Below are 18 crystals of space group Pnma with their mean nearest-neighbour distance and density. The values come from PET-MAD-S 1.6 calculations in UPET 0.3.1. Unlike the other columns, the mean atomic mass comes directly from the formula.

```
crystal  mean nearest-neighbour distance (Å)  mean atomic mass (u)  density (g/cm³)
WPO5                                    1.62                 42.12              5.0
WAsO5                                   1.73                 48.39              5.3
WSbO5                                   1.91                 55.09              5.5
LaTiO3                                  2.10                 46.95              6.4
SrZnO2                                  2.11                 46.25              5.6
NiSi                                    2.27                 43.39              6.0
CuAsS                                   2.28                 56.84              4.9
CaH2                                    2.28                 14.03              2.0
CoAs                                    2.29                 66.93              8.5
VS                                      2.31                 41.50              5.0
NiGe                                    2.33                 65.66              8.2
PtSi                                    2.43                111.58             12.2
HfPdSi                                  2.56                104.33             10.8
ZrSi                                    2.59                 59.65              5.6
BaH2                                    2.66                 46.45              4.2
SrSi2                                   2.68                 47.93              3.1
HfIn                                    2.81                146.66             11.1
BaCaPb4                                 3.24                167.70              8.2
```

The mean atomic mass and the density tend to rise together. CuAsS and NiSi go against this: CuAsS has the higher mean atomic mass (56.84 u against 43.39 u), yet its density is lower (4.9 g/cm³ against 6.0 g/cm³). Although the atoms of CuAsS are heavier, it is the less dense of the two because they take up more room: 19.35 Å³ per atom against 11.94 Å³ for NiSi. The tendency also fails for SrSi2 and WPO5. Although SrSi2 has the higher mean atomic mass of the two (47.93 u, against 42.12 u for WPO5), its density is lower: 3.1 g/cm³ as opposed to 5.0 g/cm³. SrSi2 has heavier atoms than WPO5, yet it is less dense. The reason is the volume per atom, which is 25.79 Å³ for SrSi2 and only 14.10 Å³ for WPO5. Of all the entries, PtSi has the highest density, at 12.2 g/cm³. The lowest is that of CaH2, at 2.0 g/cm³.